**A table of density and volume per atom for crystals that contain aluminium**

For 12 crystals that contain aluminium, the density and volume per atom given below were calculated with rSCAN in VASP.

<table>
<tr><th>crystal</th><th>density (g/cm³)</th><th>volume per atom (Å³)</th></tr>
<tr><td>AlGaO3 (R3m)</td><td>5.0</td><td>9.619</td></tr>
<tr><td>AlBPN (Pmm2)</td><td>3.1</td><td>11.079</td></tr>
<tr><td>Al4CoNi3 (P4/mmm)</td><td>6.2</td><td>11.568</td></tr>
<tr><td>YAlInN3 (Imm2)</td><td>6.3</td><td>11.926</td></tr>
<tr><td>AlRu (CsCl type)</td><td>8.0</td><td>13.243</td></tr>
<tr><td>Y3Al2BN6 (P3m1)</td><td>4.2</td><td>13.553</td></tr>
<tr><td>AlInO2 (I4mm)</td><td>4.8</td><td>14.952</td></tr>
<tr><td>NbAl10W (P312)</td><td>4.9</td><td>15.513</td></tr>
<tr><td>Al3InSbP3 (Pmm2)</td><td>3.6</td><td>23.726</td></tr>
<tr><td>AlGaIn3As3P2 (Cm)</td><td>4.8</td><td>24.928</td></tr>
<tr><td>Al2SbAs (P-4m2)</td><td>4.0</td><td>26.063</td></tr>
<tr><td>AlGaBiAs (Pmm2)</td><td>5.8</td><td>27.346</td></tr>
</table>

- Ranked by density, the crystals show no orderly sequence in volume per atom.
- In g/cm³, the density is 1.6605 times the mean atomic mass in u divided by the volume per atom in Å³.
- The smallest volume per atom, 9.619 Å³, belongs to AlGaO3, and the largest, 27.346 Å³, to AlGaBiAs.

The calculations leave open whether each of these crystals can be made, and several exist only as theoretical structures.